A table of calculated substitution energy, change in volume per atom and distance to the site's neighbours for point defects in crystals that contain sulfur

Calculations with PBE+D3(BJ) in VASP gave the substitution energy, change in volume per atom and distance to the site's neighbours for 20 point defects in crystals that contain sulfur, which are tabulated below.

| crystal | crystal structure | defect | substitution energy (eV) | change in volume (%) | mean distance to neighbours (Å) |
|---|---|---|---|---|---|
| TaBiS4 | P-6m2 | Sn-doped, cell of 24 atoms | -0.98 | -1.8 | 2.5804 |
| Hf2Te2SeS | P3m1 | I-doped, cell of 24 atoms | 0.56 | 3.8 | 2.9782 |
| GeSeS | P3m1 | I-doped, cell of 27 atoms | -0.24 | 5.4 | 2.9096 |
| ReMoTe2S2 | P3m1 | Bi-doped, cell of 24 atoms | -0.12 | 0.5 | 2.9112 |
| TiSnS4 | P3m1 | Bi-doped, cell of 24 atoms | 1.56 | 1.6 | 2.6675 |
| W3MoSe5S3 | P3m1 | I-doped, cell of 36 atoms | 1.76 | 1.1 | 2.7945 |
| TaMo3S8 | Pmm2 | Br-doped, cell of 24 atoms | 0.03 | 1.5 | 2.6056 |
| TaMo3Te2S6 | P-6m2 | Bi-doped, cell of 36 atoms | 0.85 | 0.1 | 2.9135 |
| GaIn3Se2S2 | P3m1 | Te-doped, cell of 32 atoms | 0.67 | 1.5 | 2.7861 |
| Sb2S3 | R-3m | I-doped, cell of 35 atoms | 0.38 | 4.3 | 3.1368 |
| TaMoS4 | P-6m2 | Re-doped, cell of 24 atoms | 1.31 | -1.7 | 2.4026 |
| ZrSnS4 | P2/m | P-doped, cell of 24 atoms | 1.77 | -0.2 | 2.4731 |
| WSeS | P-6m2 | P-doped, cell of 36 atoms | 1.77 | -0.4 | 2.4357 |
| TiSeS | P3m1 | Cl-doped, cell of 27 atoms | -0.92 | 0.1 | 2.5331 |
| HfSn3Se6S2 | P3m1 | As-doped, cell of 36 atoms | 2.12 | -1.6 | 2.6896 |
| Al4Te2SeS | P3m1 | Zn-doped, cell of 32 atoms | 0.70 | -1.6 | 2.5005 |
| Sn3Se2S4 | P-3m1 | Al-doped, cell of 36 atoms | -0.50 | -3.4 | 2.4785 |
| Mo4TeSe5S2 | P3m1 | Cl-doped, cell of 36 atoms | 1.06 | -0.1 | 2.5034 |
| W4TeS7 | P3m1 | Cl-doped, cell of 36 atoms | 1.75 | 0.4 | 2.5410 |
| TaS2 | R-3m | Cl-doped, cell of 24 atoms | 0.02 | 1.4 | 2.6063 |

A larger change in volume per atom was, as a rule, accompanied by a larger distance to the site's neighbours. One deviation concerned Bi-doped TiSnS4 and Bi-doped TaMo3Te2S6. Although Bi-doped TiSnS4 had the larger change in volume per atom, with 1.6 % against 0.1 %, its distance to the site's neighbours (2.6675 Å) was smaller than that of Bi-doped TaMo3Te2S6 (2.9135 Å). Of the crystals listed, I-doped GeSeS had the largest change in volume per atom (5.4 %) and Al-doped Sn3Se2S4 the smallest (-3.4 %).